For 18 crystals that contain cadmium, the following table gives the transverse speed of sound, formation energy and Young's modulus as calculated with PBEsol in VASP.

```
crystal	transverse speed of sound (km/s)	formation energy (eV/atom)	Young's modulus (GPa)
MgCdO2 (P4/mmm)	3.4	-1.815	183
InCd2CuSe4 (I-42m)	1.8	-0.478	50
CdAu (Pmma)	1.3	-0.180	63
KLiCdTe2 (I-4m2)	1.3	-0.827	22
Mg3CdTeSeS2 (Pmm2)	2.1	-1.008	41
Cd2TeS (P3m1)	1.6	-0.450	38
Ga2CdO4 (I-4)	2.2	-1.655	70
CdHgSeS (P3m1)	1.5	-0.368	41
Cd3Te2Se (Imm2)	1.6	-0.432	40
Mg3CdO4 (Amm2)	2.8	-2.239	82
CdGeO3 (R-3c)	3.5	-1.464	242
MgCd (R-3m)	1.7	-0.065	43
Cd4Te3S (Cm)	1.6	-0.407	38
Cs2Cd2I5Br (I4/mmm)	1.4	-1.155	28
Zn3CdS4 (P3m1)	2.5	-0.742	74
MgZnCd2O4 (P-4m2)	2.2	-1.533	75
CdSiSbAs (I2_12_12_1)	2.3	0.022	69
Cd2TeS (Pmn2_1)	1.7	-0.475	42
```

The table shows a general tendency for the transverse speed of sound to increase along with the Young's modulus, although not in every case. An exception is CdAu: its Young's modulus of 63 GPa is higher than that of Mg3CdTeSeS2 (41 GPa), while its transverse speed of sound of 1.3 km/s is lower than that of Mg3CdTeSeS2 (2.1 km/s). Of the crystals in the table, 5 contain oxygen. Their mean transverse speed of sound is 2.8 km/s, that of the others 1.7 km/s.